**Calculated minimum direct gaps of crystals that contain oxygen**

For 9 crystals that contain oxygen we compute the minimum direct gaps with LDA in GPAW. The table gives the values. The structures come from a prior relaxation with PBEsol. Unlike the other columns, the mean atomic mass results from the formula alone.

```
crystal              minimum direct gap (eV)  mean atomic mass (u)
LiLaTi2O6 (Amm2)                         2.6                  33.8
RbNaO (P4/nmm)                           0.9                  41.5
NaTi2BiO6 (P4mm)                         2.4                  42.4
HfSnO4 (Pmc2_1)                          2.6                  60.2
TiSnPb2O6 (P4mm)                         2.1                  67.7
Nb2Sn2Pb4O13 (Imm2)                      1.8                  69.5
ZnWPb2O6 (Fm-3m)                         2.7                  76.0
Ba2TaBiO6 (R-3)                          2.4                  76.1
CuBiO2 (P2_1/m)                          1.3                  76.1
```

The largest value of the minimum direct gap belongs to ZnWPb2O6 (2.7 eV) and the smallest to RbNaO (0.9 eV). The mean atomic mass does not follow the minimum direct gap in any clear way across these crystals.